For 6 crystals that contain titanium, we calculated the density, maximum zone-centre phonon frequency without LO shift and volume per atom with LDA in SIESTA, and the results are collected below. Unlike the other columns, the mean atomic mass comes straight from the formula rather than from the calculations.

| crystal | structure | density (g/cm³) | max. phonon at Γ, no LO shift (cm⁻¹) | volume per atom (Å³) | mean atomic mass (u) |
|---|---|---|---|---|---|
| ZrTi2N3 | P-3m1 | 6.353 | 609.11 | 9.976 | 38.16 |
| Sr2TiIrO6 | P4/mmm | 7.288 | 829.43 | 11.650 | 51.13 |
| Ti3AlN | Pm-3m | 4.582 | 683.36 | 13.380 | 36.92 |
| Ba2TiPbO6 | P4/mmm | 7.490 | 749.73 | 13.873 | 62.57 |
| TiTaRu2 | Heusler | 12.285 | 228.58 | 14.563 | 107.74 |
| Hf2TiSi6 | C222 | 7.114 | 382.54 | 14.870 | 63.71 |

Broadly speaking, crystals whose mean atomic mass is higher mostly have a larger volume per atom too. Comparing ZrTi2N3 and Ti3AlN shows an exception. The mean atomic mass is higher for ZrTi2N3 (38.16 u) than for Ti3AlN (36.92 u). The volume per atom, however, is smaller for ZrTi2N3 (9.976 Å³) than for Ti3AlN (13.380 Å³).